# A table of crystals of space group P3m1 with their volume per atom and minimum direct gap

We calculated the volume per atom and minimum direct gap of 18 crystals of space group P3m1 with vdW-DF-C09 in SIESTA, and the table collects the results.

| crystal | volume per atom (Å³) | minimum direct gap (eV) |
|---|---|---|
| Pt2SeS3 | 19.217 | 0.7 |
| ZrSeS | 23.180 | 1.2 |
| Cu2BrCl | 20.855 | 0.9 |
| Zn2TeSe | 25.279 | 0.7 |
| Pb2TeSe | 38.983 | 0.8 |
| W2Se3S | 19.483 | 1.4 |
| Mg2SeS | 24.950 | 2.6 |
| Hf3SnSe5S3 | 23.925 | 1.0 |
| Al2SbP | 25.033 | 0.3 |
| MgCdSe2 | 27.599 | 1.4 |
| Ga6AsP5 | 21.106 | 1.0 |
| Mo2TeS3 | 19.008 | 1.0 |
| In4Te2SeS | 31.570 | 0.2 |
| MgZnSeS | 22.590 | 2.1 |
| Zn5CdO6 | 12.505 | 0.2 |
| MgZn2O3 | 11.931 | 1.4 |
| ZrHf3Se5S3 | 23.479 | 1.1 |
| MoSeS | 18.922 | 1.0 |

The volume per atom does not follow the minimum direct gap in any clear way here. The volume per atom ranges from 11.931 Å³ for MgZn2O3 to 38.983 Å³ for Pb2TeSe. Averaged over the 4 crystals that contain tellurium, the volume per atom is 28.710 Å³. For the remaining crystals the mean is 21.055 Å³.